### Crystals of space group P6_3/mmc that contain carbon, computed volume per atom, density and density of states near the Fermi level

For 10 crystals of space group P6_3/mmc that contain carbon, volume per atom, density and density of states near the Fermi level were calculated with PBEsol, using CP2K. The results are tabulated below. The mean atomic mass column comes from the chemical formula, not from the calculations.

| crystal | mean atomic mass (u) | volume per atom (Å³) | density (g/cm³) | DOS within 0.2 eV of the Fermi level (states/eV per atom) |
|---|---|---|---|---|
| AlW2C | 102 | 13.068 | 12.92 | 0.646 |
| V2AlC | 35 | 11.744 | 4.98 | 0.545 |
| NbC | 52 | 13.095 | 6.65 | 0.467 |
| TaC | 96 | 12.834 | 12.48 | 0.438 |
| ReC2 | 70 | 9.458 | 12.30 | 0.397 |
| Nb2AlC | 56 | 14.391 | 6.48 | 0.392 |
| Ta2AlC | 100 | 14.132 | 11.78 | 0.336 |
| Zr2AlC | 55 | 17.075 | 5.38 | 0.322 |
| TiC | 30 | 11.871 | 4.19 | 0.122 |
| HfC | 95 | 14.483 | 10.92 | 0.085 |

In most pairs of crystals, the one with the higher mean atomic mass also has the higher density. The tendency does not hold for Nb2AlC and NbC. Despite a higher mean atomic mass (56 u against 52 u), Nb2AlC has a lower density, 6.48 g/cm³ against 6.65 g/cm³. Of all entries, AlW2C shows the highest density (12.92 g/cm³) and TiC the lowest (4.19 g/cm³).